Here we look at 14 crystals of space group Pmmm. For each one, the density of states near the Fermi level and volume per atom were calculated with PBE, using CP2K.

| crystal | DOS within 0.2 eV of the Fermi level (states/eV per atom) | volume per atom (Å³) |
|---|---|---|
| Zr2TaNbSi4 | 0.52 | 17.027 |
| Ti2CdSi | 0.96 | 16.690 |
| InCuAgPt | 0.40 | 16.671 |
| Hf2TaNbSi4 | 0.51 | 16.666 |
| TiTaMo2 | 1.16 | 16.469 |
| Ta3Al5 | 0.50 | 16.319 |
| HfTi2NbSi4 | 0.58 | 15.816 |
| HfTi2MoSi4 | 0.59 | 15.326 |
| Lu2CoRhC2 | 0.57 | 14.978 |
| CdSiH3F3 | 0.08 | 14.706 |
| Ti3WSi4 | 0.56 | 14.683 |
| Ti3VSi4 | 0.66 | 14.298 |
| Zn4CoCu2Au | 0.47 | 13.613 |
| TaNb3N4 | 0.44 | 10.756 |

Knowing the volume per atom of a crystal in this table tells us little about its density of states near the Fermi level. The volume per atom of Ti2CdSi is 16.690 Å³, very close to the 16.666 Å³ of Hf2TaNbSi4. Their density of states near the Fermi level, on the other hand, is quite different, at 0.96 states/eV per atom and 0.51 states/eV per atom. The volume per atom ranges from 10.756 Å³ for TaNb3N4 up to 17.027 Å³ for Zr2TaNbSi4. PBE usually gives volumes slightly larger than measured ones, and so densities that are slightly too low.